The following table presents calculated values of the volume per atom and density for 9 crystals that contain oxygen. The calculations were performed in UPET 0.3.1 with PET-OMAD-S. Unlike the other columns, the mean atomic mass is not calculated but is determined by the formula alone.

```
crystal,structure,volume per atom (Å³),mean atomic mass (u),density (g/cm³)
Na3Li5O4,P-43m,10.55,14.0,2.20
Ge3Se4O2,P1,22.62,62.9,4.62
W2MoS3O6,Cmmm,18.17,54.7,4.99
ZrTiO4,P2_12_12,11.22,33.8,5.01
MgPbO2,P4/nmm,17.83,65.9,6.14
TaNbIn2O8,P2,12.08,52.6,7.23
ZrHfSnO6,P3m1,10.80,53.8,8.28
PdRhO2,R-3m,11.81,60.3,8.49
CdHgO2,P4/mmm,13.54,86.2,10.58
```

- Of the crystals in the table, Ge3Se4O2 has the largest volume per atom (22.62 Å³) and Na3Li5O4 the smallest (10.55 Å³).
- On the whole, the mean atomic mass is higher where the volume per atom is larger.
- Ge3Se4O2 departs from this tendency: its volume per atom is larger than that of CdHgO2 (22.62 Å³ against 13.54 Å³), yet its mean atomic mass is lower (62.9 u against 86.2 u).